Crystals of space group P4mm: calculated elastic constant C11, Young's modulus and longitudinal speed of sound

The following table reports the elastic constant C11, Young's modulus and longitudinal speed of sound of 7 crystals of space group P4mm. All values were computed at the SevenNet-l3i5 level with SevenNet 0.13.0.

```
crystal	C11 (GPa)	Young's modulus (GPa)	longitudinal speed of sound (km/s)
SmB5C	328.3	160.00	6.808
ZrHf2TiN4	418.4	319.18	6.505
AlGaFePd	262.1	154.72	5.864
MnAlCoCu	196.1	147.21	5.473
TiPbTeO2	130.0	58.42	3.749
Cu8Sb3As	119.6	46.38	3.683
InAg9SnSb	93.0	30.29	3.108
```

Of all entries, ZrHf2TiN4 shows the highest Young's modulus, 319.18 GPa, and InAg9SnSb the lowest, 30.29 GPa. The ranking by elastic constant C11 coincides with the ranking by Young's modulus for every crystal in the table.